This record gives calculated elastic constant C44, estimated Vickers hardness and elastic constant C33 for 13 crystals that contain aluminium. The calculations were run in UPET with PET-OMat-S.

\begin{tabular}{lrrr}
\hline
crystal & C44 (GPa) & estimated Vickers hardness (GPa) & C33 (GPa) \\
\hline
AlIn2As3 (I-4m2) & 38.30 & 4.4 & 77.3 \\
Al3GaSb3As (R3m) & 26.67 & 4.5 & 105.5 \\
AlGa6Sb3As4 (R3m) & 29.08 & 4.9 & 109.3 \\
Al2InSbP2 (I-4m2) & 42.37 & 5.0 & 90.6 \\
Al3Ga4As7 (R3m) & 34.96 & 5.9 & 129.0 \\
GaAlP2 (R3m) & 43.38 & 7.3 & 161.5 \\
Al2B3As5 (R3m) & 47.25 & 8.6 & 221.8 \\
AlGa2P2N (I-4m2) & 70.53 & 8.6 & 143.7 \\
Al3P2N (I-4m2) & 71.60 & 9.1 & 141.8 \\
AlBP2 (P3m1) & 68.80 & 11.3 & 314.8 \\
Al2Ga2InN5 (R3m) & 80.32 & 14.4 & 366.9 \\
Al5B2N7 (R3m) & 106.08 & 15.2 & 538.6 \\
Al3Ga4N7 (R3m) & 99.54 & 17.2 & 390.7 \\
\hline
\end{tabular}

The elastic constant C44 ranged from 26.67 GPa for Al3GaSb3As to 106.08 GPa for Al5B2N7. A higher elastic constant C44 mostly went together with a higher estimated Vickers hardness. The trend did not hold for AlIn2As3 compared with AlGa6Sb3As4. Although AlIn2As3 had the higher elastic constant C44 (38.30 GPa versus 29.08 GPa), its estimated Vickers hardness (4.4 GPa) was lower than that of AlGa6Sb3As4 (4.9 GPa). The 5 crystals that contain nitrogen had a mean elastic constant C44 of 85.61 GPa, the others one of 41.35 GPa.